### Crystals that contain titanium: exciton binding energy and refractive index at 589 nm with excitons

For 16 crystals that contain titanium, the exciton binding energy and refractive index at 589 nm with excitons were computed at the HSE06+BSE level in VASP and are listed here. We did not relax the structures again. They had been relaxed earlier with HSE06. We did not compute the mean atomic mass. It was obtained from the chemical formula.

| crystal | structure | mean atomic mass (u) | binding energy of the lowest direct exciton (eV) | refractive index at 589 nm, with excitons |
|---|---|---|---|---|
| TiSiO4 | P2_1 | 23.3 | 1.42 | 1.73 |
| TiO2 | Fd-3m | 26.6 | 1.21 | 1.94 |
| Zr2TiSnO8 | C222 | 39.8 | 1.16 | 2.11 |
| MgTiO3 | R-3 | 24.0 | 0.96 | 2.22 |
| HfTiZn2O6 | R3 | 45.3 | 0.92 | 2.22 |
| ZrTiZn2O6 | R3 | 36.6 | 0.88 | 2.25 |
| TiZn2SnO6 | R3 | 39.3 | 0.81 | 2.22 |
| Ba2ZrTiO6 | Cmcm | 51.0 | 0.65 | 2.35 |
| Ba2ZrTiO6 | P4mm | 51.0 | 0.62 | 2.27 |
| ZrTiO4 | I-4m2 | 33.8 | 0.62 | 2.34 |
| TiGeO4 | I-4m2 | 30.7 | 0.57 | 2.29 |
| TiO2 | Pnma | 26.6 | 0.54 | 2.49 |
| ZrTiO4 | Pmma | 33.8 | 0.50 | 2.46 |
| ZrTiO4 | Pmmm | 33.8 | 0.45 | 2.48 |
| SrTiO3 | R-3c | 36.7 | 0.43 | 2.52 |
| SrTiO3 | I4/mcm | 36.7 | 0.39 | 2.49 |

Of the crystals in the table, SrTiO3 (R-3c) had the highest refractive index at 589 nm with excitons (2.52) and TiSiO4 the lowest refractive index at 589 nm with excitons (1.73). As a tendency, a higher refractive index at 589 nm with excitons went with a smaller exciton binding energy in this table. The trend did not hold for Ba2ZrTiO6 (Cmcm) and TiGeO4: Ba2ZrTiO6 (Cmcm) had the higher refractive index at 589 nm with excitons (2.35, against 2.29 for TiGeO4), but its exciton binding energy, 0.65 eV, was larger than that of TiGeO4, 0.57 eV.